The following table gives the density of states near the Fermi level, volume per atom and density of 14 crystals that contain selenium, as calculated with PBEsol in VASP 6.6.1.

| crystal | structure | DOS within 0.2 eV of the Fermi level (states/eV per atom) | volume per atom (Å³) | density (g/cm³) |
|---|---|---|---|---|
| SnSb2Te2Se2 | R-3m | 0.22 | 27.72 | 6.635 |
| Hg4SnTe4Se | R3m | 0.40 | 26.94 | 9.311 |
| GeTeSe4 | Cmmm | 0.62 | 26.34 | 5.423 |
| HfSnSe4 | Cmmm | 0.18 | 26.26 | 6.461 |
| CuBiSe2 | P3m1 | 0.43 | 26.04 | 6.862 |
| Hg3SnTe2Se2 | Pmmm | 0.30 | 25.82 | 9.113 |
| Cd3Te2Se | Immm | 0.32 | 25.49 | 7.289 |
| MgSe2 | R-3m | 0.12 | 24.51 | 4.115 |
| SbSe3 | P4/mmm | 0.56 | 23.59 | 6.311 |
| GeSb2Se4 | R-3m | 0.32 | 23.46 | 6.392 |
| LaAlSe3 | cubic perovskite | 0.20 | 23.24 | 5.757 |
| Zn3Se2S | P-3m1 | 0.25 | 17.50 | 6.106 |
| Ni3Se4 | C2/m | 0.54 | 15.97 | 7.309 |
| NbFeSe2O2 | Cmmm | 0.70 | 15.56 | 6.025 |

The highest density of states near the Fermi level in the table was found for NbFeSe2O2 (0.70 states/eV per atom), the lowest for MgSe2 (0.12 states/eV per atom). The values in the table gave no indication that the density of states near the Fermi level depended on the volume per atom in a systematic way. The crystals HfSnSe4 and CuBiSe2 had nearly the same volume per atom (26.26 Å³ and 26.04 Å³) but clearly different values of density of states near the Fermi level (0.18 states/eV per atom and 0.43 states/eV per atom).